Computed mean nearest-neighbour distance and band gap for sheets that contain arsenic

Using VASP at the rev-vdW-DF2 level, I obtained the mean nearest-neighbour distance and band gap of 13 sheets that contain arsenic, as listed below.

| crystal | form | mean nearest-neighbour distance (Å) | band gap (eV) |
|---|---|---|---|
| SbAsO4 | single layer | 1.77 | 3.46 |
| SnAs2Se4 | single layer | 2.71 | 0.27 |
| SiPbSbAs | single layer | 2.53 | 0.48 |
| GaAsTeSe2 | 2 layers | 2.65 | 0.00 |
| Fe2AsCl | 3 layers | 2.42 | 0.00 |
| Ni2As3P2F3 | single layer | 1.99 | 0.00 |
| Fe2AsI | 3 layers | 2.48 | 0.00 |
| CoNiAsI | 4 layers | 2.33 | 0.00 |
| AsN | single layer | 1.91 | 1.88 |
| PtAsF | 5 layers | 2.39 | 0.00 |
| Ge3SnAsS2Cl | 2 layers | 2.50 | 0.00 |
| Ti2Tl2AsPSe10 | single layer | 2.44 | 0.92 |
| VGe2As | 3 layers | 2.50 | 0.00 |

In this table I find no clear relation between the band gap and the mean nearest-neighbour distance. I find the largest mean nearest-neighbour distance for SnAs2Se4 (2.71 Å) and the smallest for SbAsO4 (1.77 Å).